# Poisson's ratio, elastic constant C12, density and longitudinal speed of sound for a set of crystals of space group P6_3/mmc

The following 17 crystals of space group P6_3/mmc were calculated with PBEsol, using the unnamed code. For each crystal the table shows the Poisson's ratio, elastic constant C12, density and longitudinal speed of sound.

```
crystal,Poisson's ratio,C12 (GPa),density (g/cm³),longitudinal speed of sound (km/s)
Ca3BPO3,0.23,45.88,2.710,6.98
Rb3Cr2Cl9,0.28,8.99,3.062,2.64
ScInS2,0.25,29.12,4.336,4.77
GaInS3,0.35,81.66,4.456,5.11
Ti3AlN2,0.21,88.46,4.712,8.86
Nb3Al3C5,0.23,142.60,5.732,8.74
ScTlS2,0.26,32.97,5.870,4.13
Ti2In,0.30,113.61,6.514,5.36
SrRhAs,0.33,110.12,6.529,4.33
TiAlMo2C2,0.25,158.40,6.774,7.88
Mn3Si,0.35,170.75,7.330,6.19
TlBiS2,0.30,34.83,7.588,3.17
CeNiAs,0.30,112.69,8.180,4.79
ZrNi2Sn,0.31,134.51,8.734,5.43
YTaN2,0.23,147.18,10.458,6.90
TaB2,0.18,130.20,11.642,7.31
Hf2InN,0.24,80.65,12.288,4.83
```

Crystals with a higher longitudinal speed of sound mostly have a higher elastic constant C12 as well, though this is a tendency and not a strict rule. Ti3AlN2 and Mn3Si go against this trend. Ti3AlN2 has the higher longitudinal speed of sound of the two (8.86 km/s against 6.19 km/s), yet its elastic constant C12 (88.46 GPa) is lower than that of Mn3Si (170.75 GPa). The longitudinal speed of sound ranges from 2.64 km/s for Rb3Cr2Cl9 to 8.86 km/s for Ti3AlN2.